# Films that contain oxygen: surface energy, electron affinity and mean nearest-neighbour distance

The table below lists 14 films that contain oxygen. For each crystal it gives the surface energy, electron affinity and mean nearest-neighbour distance. All values were calculated with vdW-DF-cx in SIESTA 5.4.2.

```
crystal           crystal structure    film  surface energy (J/m²)  electron affinity (eV)  mean nearest-neighbour distance (Å)
ZnWO4(010)                     P2/c   5.8 Å                    0.6                   3.948                                1.860
TiO2(100)                      C2/m   5.9 Å                    0.6                   4.700                                1.844
SiGeO4(010)                    Cmmm   9.3 Å                    1.5                   5.991                                1.818
Ba2SnO4(001)                 I4/mmm  13.3 Å                    0.7                   1.096                                2.270
ZrO2(010)                    P2_1/c   7.9 Å                    2.7                   1.243                                2.026
KCaCO3F(11-20)                P-6m2   7.7 Å                    0.6                   1.445                                1.783
TiSiO4(010)                    Cmmm  15.7 Å                    1.5                   6.648                                1.828
Al2CuAgO4(11-20)              P-6m2   4.4 Å                    1.9                   3.773                                1.851
Ta2O5(010)                     Cmmm  19.5 Å                    0.9                   4.621                                1.929
ZnO(001)                  rock salt  19.2 Å                    1.2                   3.900                                2.132
InGaZnO4(11-20)                 R3m   8.2 Å                    1.3                   4.763                                1.965
MgO(001)                  rock salt  10.5 Å                    1.3                   1.217                                2.124
GeO2(100)                  P4_32_12   7.5 Å                    0.6                   5.251                                1.774
Li2O(111)              antifluorite  13.4 Å                    0.8                   0.426                                2.034
```

The surface energy does not rise or fall in any clear way with the mean nearest-neighbour distance. For these crystals, the two seem unrelated. Compare TiO2(100) and TiSiO4(010). Their mean nearest-neighbour distance is almost the same, 1.844 Å and 1.828 Å. Their surface energy is clearly different, 0.6 J/m² and 1.5 J/m².